Crystals of space group P6/mmm and their maximum zone-centre phonon frequency without LO shift, lattice parameter a and minimum optical phonon frequency

The maximum zone-centre phonon frequency without LO shift, lattice parameter a and minimum optical phonon frequency shown here for 8 crystals of space group P6/mmm were obtained by calculation, with PBE+D3(BJ) as the method and CP2K 2026.2 as the program.

```
crystal  max. phonon at Γ, no LO shift (cm⁻¹)  a (Å)  min. optical phonon at Γ (cm⁻¹)
SrAu2                                   127.8   4.75                             51.6
Ag2Hg                                   157.2   4.76                            -54.3
LiAu2                                   217.5   4.65                            -38.0
LiCd2                                   218.3   4.85                            -32.7
LiAg2                                   249.9   4.64                            -64.2
LiZn2                                   322.8   4.33                           -131.8
LiCu2                                   363.8   4.16                             66.5
SrSi2                                   419.0   4.07                            -87.7
```

The lattice parameter a and the maximum zone-centre phonon frequency without LO shift tend to run against each other. Where the lattice parameter a is larger, the maximum zone-centre phonon frequency without LO shift is mostly lower. The tendency does not always hold. For LiCd2 the lattice parameter a is 4.85 Å, for SrAu2 it is 4.75 Å. The maximum zone-centre phonon frequency without LO shift of LiCd2 is 218.3 cm⁻¹, which is higher than the 127.8 cm⁻¹ of SrAu2.

The negative entries here are not frequencies below zero in any physical sense. They mark imaginary frequencies, which show that this form of the structure is unstable.